This table gathers the maximum atomic spin moment, gap between filled and empty levels and defect formation energy of 10 point defects in crystals that contain lithium, all computed at the PBE level with GPAW.

```
crystal   crystal structure                                                                       defect  max. spin moment of an atom (μB)  gap between filled and empty levels (eV)  defect formation energy (eV)
LiHS                   Pcca                                    H vacancy (site 2 of 2), cell of 47 atoms                             0.408                                     0.198                         1.597
Li5CuCl6               P3m1                                   Li vacancy (site 3 of 5), cell of 35 atoms                             0.244                                     0.000                         3.200
K4Li2AsP               Amm2          Li vacancy, −3% biaxial strain in the (001) plane, cell of 31 atoms                             0.150                                     0.000                         1.595
LiGaSe2                 R3m                                                 Li vacancy, cell of 27 atoms                             0.110                                     0.000                         2.728
Li2HgI4               P-42m                                                 Li vacancy, cell of 27 atoms                             0.101                                     0.000                         3.294
Li2S                   Immm  Li-on-S antisite, +3.6% biaxial strain in the (110) plane, cell of 24 atoms                             0.064                                     0.000                         2.312
CsLiBr2              P4/nmm                                   Br vacancy (6-fold site), cell of 31 atoms                             0.027                                     0.183                         4.158
NaLiBrCl                R3m                                                 Br vacancy, cell of 27 atoms                             0.022                                     0.246                         4.028
LiBr                 I4/mmm          Br vacancy, +2% biaxial strain in the (001) plane, cell of 31 atoms                             0.014                                     0.544                         4.127
LiCl              rock salt                                                 Cl vacancy, cell of 53 atoms                             0.014                                     0.826                         0.827
```

Where the gap between filled and empty levels is larger, the maximum atomic spin moment is generally smaller. The trend fails for the H vacancy in LiHS against the Li vacancy in Li2HgI4: the H vacancy in LiHS leads in gap between filled and empty levels (0.198 eV against 0.000 eV), but its maximum atomic spin moment is larger (0.408 μB against 0.101 μB). For the 3 members of the table that contain bromine, the mean maximum atomic spin moment comes to 0.021 μB. The other crystals reach a mean of 0.156 μB.